Below are 11 crystals of space group C2 with their band gaps, as calculated in VASP 6.6.1 with HSEsol. The structures used here come from an earlier relaxation with PBE. The mean atomic mass is not a calculated result. It follows directly from the formula.

\begin{tabular}{lrr}
\hline
crystal & mean atomic mass (u) & band gap (eV) \\
\hline
In6SbAsP4 & 84.12 & 0.602 \\
AlIn7As2P6 & 72.90 & 1.118 \\
CsCrP2Se7 & 72.70 & 2.058 \\
Sc4AlInN6 & 33.81 & 2.178 \\
Au2BiAsO8 & 67.15 & 2.513 \\
SiGe2PbO8 & 42.38 & 3.175 \\
LuInSi2O7 & 41.63 & 5.040 \\
MgSc6HfO12 & 33.23 & 5.277 \\
Li2TaNbO6 & 38.37 & 5.319 \\
Na2TaNbO6 & 41.58 & 5.364 \\
TiSiO4 & 23.32 & 5.474 \\
\hline
\end{tabular}

On the whole, the band gap and the mean atomic mass move in opposite directions: a larger band gap tends to come with a lower mean atomic mass. LuInSi2O7 and Sc4AlInN6 go the other way. Although the band gap of LuInSi2O7 (5.040 eV) is larger than that of Sc4AlInN6 (2.178 eV), the mean atomic mass of LuInSi2O7 (41.63 u) is higher than that of Sc4AlInN6 (33.81 u). TiSiO4 comes out with the largest band gap, at 5.474 eV, while In6SbAsP4 has the smallest band gap, at 0.602 eV.

Calculations like these don't tell us whether all of these crystals can actually be made, and some of them exist only on paper.